## Hafnium-doped crystals: substitution energy and density of states near the Fermi level

Below are the substitution energy and density of states near the Fermi level of 12 hafnium-doped crystals. All values come from r2SCAN calculations run in VASP.

| crystal | crystal structure | defect | substitution energy (eV) | DOS within 0.4 eV of the Fermi level (states/eV per atom) |
|---|---|---|---|---|
| Zr2CS | P6_3/mmc | Hf-doped, cell of 32 atoms | 0.1 | 0.22 |
| Zr5Te4 | I4/m | Hf-doped, cell of 27 atoms | 0.5 | 0.63 |
| Ti2Sn | P6_3/mmc | Hf-doped, cell of 36 atoms | 0.0 | 0.76 |
| Cu3SbSe4 | I-42m | Hf-doped, cell of 32 atoms | −3.0 | 0.40 |
| NbIr | P4/mmm | Hf-doped, cell of 32 atoms | −0.7 | 0.78 |
| NbW2 | cubic Laves | Hf-doped, cell of 24 atoms | −1.0 | 0.80 |
| TiCrB4 | P6/mmm | Hf-doped, cell of 24 atoms | 0.4 | 0.31 |
| Nb3Sn | Pm-3n | Hf-doped, cell of 32 atoms | 0.1 | 1.09 |
| V3Si | Pm-3n | Hf-doped, cell of 32 atoms | 1.1 | 1.15 |
| TiPt3 | P6_3/mmc | Hf-doped, cell of 32 atoms | −0.9 | 0.45 |
| VB2 | P6/mmm | Hf-doped, cell of 24 atoms | −0.1 | 0.38 |
| Ti3Au | Pm-3n | Hf-doped, cell of 32 atoms | 0.2 | 1.00 |

Here the substitution energy shows no consistent relation to the density of states near the Fermi level. The substitution energy is highest for Hf-doped V3Si (1.1 eV) and lowest for Hf-doped Cu3SbSe4 (−3.0 eV).

All defects are neutral. Their energies refer to atoms exchanged with the pure elements.